The following table contains the outward shift of the neighbours and maximum shift of a host atom of 7 point defects in crystals that contain zinc. None of the values are measured. They were obtained from calculations with LDA in VASP 6.6.1.

| crystal | crystal structure | defect | mean outward shift of neighbours (Å) | max. shift of a host atom (Å) |
|---|---|---|---|---|
| Zn3CdHg2Te6 | P3m1 | Hg vacancy (site 1 of 2), cell of 35 atoms | -0.388 | 0.41 |
| Zn5CdTe3S3 | P3m1 | Te vacancy (next to 4 Zn), cell of 35 atoms | -0.386 | 0.67 |
| Zn3CdSe3S | R3m | Cd vacancy, cell of 31 atoms | -0.262 | 0.29 |
| Mg2ZnO3 | P2_1/m | O vacancy (next to 3 Mg and 3 Zn), cell of 23 atoms | -0.052 | 0.33 |
| LiZnP | half-Heusler | P-on-Zn antisite, cell of 24 atoms | 0.045 | 0.04 |
| Mg7ZnO8 | Cmmm | Mg vacancy (site 3 of 3), cell of 31 atoms | 0.141 | 0.20 |
| MgZn2O3 | Cm | Mg vacancy (site 1 of 2), cell of 23 atoms | 0.177 | 0.19 |

Of all the entries, the P-on-Zn antisite in LiZnP shows the smallest maximum shift of a host atom and the Te vacancy in Zn5CdTe3S3 the largest, with values of 0.04 Å and 0.67 Å respectively. In general, the maximum shift of a host atom is smaller where the outward shift of the neighbours is larger, with some exceptions. The comparison of the Te vacancy in Zn5CdTe3S3 with the Hg vacancy in Zn3CdHg2Te6 runs against this pattern. Although the Te vacancy in Zn5CdTe3S3 has a larger outward shift of the neighbours (-0.386 Å versus -0.388 Å), its maximum shift of a host atom of 0.67 Å is larger than that of the Hg vacancy in Zn3CdHg2Te6 (0.41 Å).